Here we compare volume per atom, density and formation energy for 8 crystals of space group P3m1. The values come from calculations with PBEsol, run in VASP 6.6.1.

```
crystal	volume per atom (Å³)	density (g/cm³)	formation energy (eV/atom)
Fe2PdPt	13.447	12.756	0.02
ScAuSe2	24.561	6.758	-0.90
Hg2Pb2SeS3	30.492	6.744	-0.24
GaBSbN	15.001	5.986	0.06
AlInBiP	28.431	5.574	-0.06
MgZn2CdSe4	24.780	4.886	-0.75
Si2Ge3Sn	23.649	4.596	0.08
Mg5Hg3SeS7	24.050	4.431	-0.92
```

No clear link between density and volume per atom appears here. Density is the mean atomic mass divided by the volume per atom. With mass in u and volume in Å³, multiply by 1.6605 to get g/cm³. At the top of the range is Fe2PdPt, with the highest density: 12.756 g/cm³. At the bottom is Mg5Hg3SeS7, with 4.431 g/cm³.